For 19 crystals of space group R-3m, the Debye temperature and Young's modulus were calculated with PET-OMat-S, using UPET, and are listed in the table.

| crystal | elastic Debye temperature (K) | Young's modulus (GPa) |
|---|---|---|
| K4BeSb2 | 133 | 11.98 |
| GePbCl4 | 141 | 19.31 |
| AgAu4 | 104 | 31.15 |
| LiVSe2 | 236 | 45.15 |
| GdYSb2 | 225 | 76.57 |
| LaCu2Si | 298 | 96.48 |
| EuMnO2 | 338 | 112.35 |
| CoCu2Ag | 309 | 118.80 |
| TaNiSi4 | 421 | 164.58 |
| VCoSi4 | 530 | 169.02 |
| Cu4Ru | 375 | 170.75 |
| Ti2PN | 671 | 262.70 |
| V3Mo2N5 | 579 | 264.07 |
| TaCrN2 | 491 | 291.70 |
| ZrHf3N4 | 487 | 341.96 |
| NbCr4C5 | 729 | 350.53 |
| LuNbC2 | 563 | 366.68 |
| TiCrC2 | 858 | 399.12 |
| Al6InN7 | 917 | 404.85 |

In most cases, a crystal whose Young's modulus is higher also has a higher Debye temperature. The trend does not hold for ZrHf3N4 and Ti2PN. Although ZrHf3N4 has a higher Young's modulus (341.96 GPa versus 262.70 GPa), its Debye temperature is lower, at 487 K compared with 671 K.